The table lists the band gap, surface energy and mean nearest-neighbour distance of 7 films that contain silicon, calculated with r2SCAN+D4 in the unnamed plane-wave code.

| crystal | crystal structure | film | band gap (eV) | surface energy (J/m²) | mean nearest-neighbour distance (Å) |
|---|---|---|---|---|---|
| SiO2(101) | P4_12_12 | 8.2 Å | 6.28 | 1.275 | 1.622 |
| ThSiO4(100) | I4_1/amd | 10.7 Å | 4.93 | 1.042 | 1.744 |
| Si3N4(0001) | P6_3/m | 5.8 Å | 2.81 | 3.106 | 1.653 |
| Al2Ga2SiO8(001) | C2/m | 7.5 Å | 2.25 | 1.784 | 1.785 |
| Cu2SiS3(110) | Cmc2_1 | 10.9 Å | 1.54 | 0.598 | 2.145 |
| Sr3SiO(001) | Pnma | 10.6 Å | 0.27 | 0.692 | 2.633 |
| SrSi2(001) | P4_332 | 6.5 Å | 0.00 | 0.998 | 2.624 |

The largest mean nearest-neighbour distance in the table is found for Sr3SiO(001), with 2.633 Å. The smallest mean nearest-neighbour distance is that of SiO2(101), with 1.622 Å. For most pairs of crystals in the table, the one with the larger band gap has the smaller mean nearest-neighbour distance. An exception is ThSiO4(100): its band gap is larger than that of Si3N4(0001) (4.93 eV against 2.81 eV), yet its mean nearest-neighbour distance is larger (1.744 Å against 1.653 Å).